### Computed values of longitudinal speed of sound, elastic constant C44 and bulk modulus for crystals of space group P4/mmm

The table below lists the longitudinal speed of sound, elastic constant C44 and bulk modulus of 19 crystals of space group P4/mmm, all of which I calculated with HSE06 in the unnamed plane-wave code.

```
crystal    longitudinal speed of sound (km/s)  C44 (GPa)  bulk modulus (GPa)
CaYFe2O5                                 6.90       37.4                 149
InSb2BrO4                                4.55       22.1                  83
Al4GaCo5                                 7.53      159.8                 205
Y3Zn2Au                                  4.09       46.5                  69
Y3Zn2Pd                                  4.33       36.9                  69
La2CdCu                                  3.27       27.9                  46
TiAlCu2                                  6.15      105.4                 125
In2Ni                                    4.18       30.0                  89
Ca2Ti2O5                                 8.02       42.5                 157
Y3Zn2Ag                                  4.29       42.8                  63
InAuPd2                                  4.12       75.8                 147
NiAu2Sn                                  3.37       15.4                 137
NbNi2Rh                                  6.33      142.0                 247
NbMoSi4                                  8.57      215.3                 207
Nb5WMo4                                  5.71       49.8                 240
GaRh5P                                   5.96      104.7                 247
Al3Ni2Ru                                 7.02      110.3                 186
ZrHf3N4                                  6.40      131.0                 283
TiAl5Co                                  7.77       74.3                 125
```

When I compared the bulk modulus with the elastic constant C44, a higher bulk modulus was most of the time linked to a higher elastic constant C44. An example that breaks the pattern is NiAu2Sn compared with Y3Zn2Ag. Its bulk modulus (137 GPa) is higher than that of Y3Zn2Ag (63 GPa), and still its elastic constant C44 (15.4 GPa) is lower than the 42.8 GPa of Y3Zn2Ag. A further exception in my data is Ca2Ti2O5 compared with TiAlCu2. Although the bulk modulus of Ca2Ti2O5 is higher (157 GPa, against 125 GPa for TiAlCu2), its elastic constant C44 is lower, at 42.5 GPa compared with 105.4 GPa. The mean elastic constant C44 is 135.7 GPa among the 3 crystals that contain niobium and 66.4 GPa among those that do not. Of all the crystals in the table, NbMoSi4 has the highest elastic constant C44 (215.3 GPa) and NiAu2Sn the lowest (15.4 GPa).